**The mean nearest-neighbour distance, density and net spin moment per atom of crystals that contain titanium**

The mean nearest-neighbour distance, density and net spin moment per atom of 10 crystals that contain titanium are shown below. They were computed with Quantum ESPRESSO at the PBEsol level.

| crystal | structure | mean nearest-neighbour distance (Å) | density (g/cm³) | net moment per atom (μB) |
|---|---|---|---|---|
| TiCrCN | Cm | 2.052 | 5.8 | 0.0 |
| Ti2Ta3N5 | P-6m2 | 2.172 | 11.5 | 0.1 |
| ZrTiNb2O8 | Pm | 2.029 | 5.9 | 0.1 |
| Ti3VO6 | R3 | 1.975 | 4.8 | 0.1 |
| Ti2TaVS8 | Cmm2 | 2.333 | 4.3 | 0.1 |
| Ti2NbVO8 | Cmm2 | 1.949 | 4.8 | 0.2 |
| Ti2TaVO8 | Cmm2 | 1.950 | 6.0 | 0.2 |
| TiTa2VSe8 | C2/m | 2.506 | 7.3 | 0.2 |
| KTiPCl | R3m | 2.665 | 2.9 | 0.2 |
| Ti2MnCoSb2 | R3m | 2.530 | 7.3 | 0.3 |

The lowest density is found for KTiPCl, with 2.9 g/cm³. The highest is found for Ti2Ta3N5, with 11.5 g/cm³. The net spin moment per atom does not follow the density in any clear way here. Averaged over the 4 crystals that contain tantalum, the density is 7.3 g/cm³. Averaged over the others, it is 5.2 g/cm³. Calculations of this kind do not show whether all of these crystals can be made. Some of them exist only on paper.